# Calculated elastic constant C11 and shear modulus of crystals that contain mercury

With UPET 0.3.1, the elastic constant C11 and shear modulus were computed at the PET-OMAD-S level for 18 crystals that contain mercury, which are collected in the following table.

```
crystal                    C11 (GPa)  shear modulus (GPa)
Hg2Ir (P4/mmm)                220.53                 50.3
HgPd5 (P3m1)                  205.72                 33.3
NiCu2Hg (P4/mmm)              188.90                 50.7
HgPd3 (Cu3Au type)            175.65                 33.8
Mg2HgPt (P6_3/mmc)            132.75                 15.4
BeHgS2 (P-4m2)                116.75                 31.5
HgGeAsN (P3m1)                116.19                 29.3
MgHg2S3 (I-4m2)                84.99                 15.5
Zn3Hg3TeS5 (P3m1)              84.19                 20.1
MgCdHgS3 (P3m1)                83.66                 15.3
Cd2Hg2SeS3 (P3m1)              77.07                 14.6
Zn4HgTe5 (R3m)                 75.55                 19.2
Zn2Hg2TeS3 (P3m1)              70.75                 17.3
ZnCd3Hg2Se5S (P3m1)            69.97                 15.0
ZnHgTeSe (R3m)                 67.23                 15.9
KHgCl3 (cubic perovskite)      52.98                  9.6
In2HgSe4 (I-4)                 39.42                 16.5
TlHg (CsCl type)               32.70                  2.8
```

The shear modulus and the elastic constant C11 largely increase together: the higher the elastic constant C11, the higher the shear modulus in most cases. Against this tendency, the shear modulus of Cd2Hg2SeS3 (14.6 GPa) is lower than that of In2HgSe4 (16.5 GPa), even though the elastic constant C11 of Cd2Hg2SeS3 (77.07 GPa) is higher than that of In2HgSe4 (39.42 GPa). The highest elastic constant C11 in the table is found for Hg2Ir (220.53 GPa), the lowest for TlHg (32.70 GPa).